For 19 crystals that contain boron, the table gives band gaps as calculated with HSE06 in VASP. The structures were relaxed beforehand with r2SCAN. The mean atomic mass is not a calculated result but follows from the formula.

| crystal | band gap (eV) | mean atomic mass (u) |
|---|---|---|
| BP (rock salt) | 0.00 | 20.9 |
| Al5BP2N4 (P3m1) | 0.00 | 22.0 |
| TiVB2 (Amm2) | 0.00 | 30.1 |
| In2BAsP2 (P3m1) | 0.00 | 62.9 |
| Al2B6AsP7 (P3m1) | 0.00 | 25.7 |
| Pd2B (Pnnm) | 0.00 | 74.5 |
| AlIn2B2Sb5 (C222_1) | 0.36 | 88.7 |
| Al4B4SbAsP6 (Imm2) | 0.67 | 33.4 |
| B3SbAsP (Imm2) | 1.22 | 43.3 |
| BSb (zinc blende) | 1.28 | 66.3 |
| GaBPN (Pmc2_1) | 1.38 | 31.4 |
| B2SeC (I-42d) | 1.59 | 28.2 |
| BP (zinc blende) | 1.97 | 20.9 |
| B4C (R-3m) | 2.55 | 11.1 |
| BSbO4 (I4_1/amd) | 3.43 | 32.8 |
| GaPbBO4 (Pnma) | 4.30 | 50.2 |
| GaBN2 (P-4m2) | 4.40 | 27.1 |
| SrGaBO4 (Pnma) | 5.41 | 33.2 |
| BN (zinc blende) | 5.80 | 12.4 |

The mean atomic mass hardly differs between Al4B4SbAsP6 (33.4 u) and BSbO4 (32.8 u), while the band gap does (0.67 eV against 3.43 eV). No clear link between mean atomic mass and band gap appears in these data. Averaged over the 3 crystals that contain oxygen, the band gap is 4.38 eV, against 1.33 eV for the others.

These results say nothing about whether every crystal listed can be made. Some of them exist only on paper.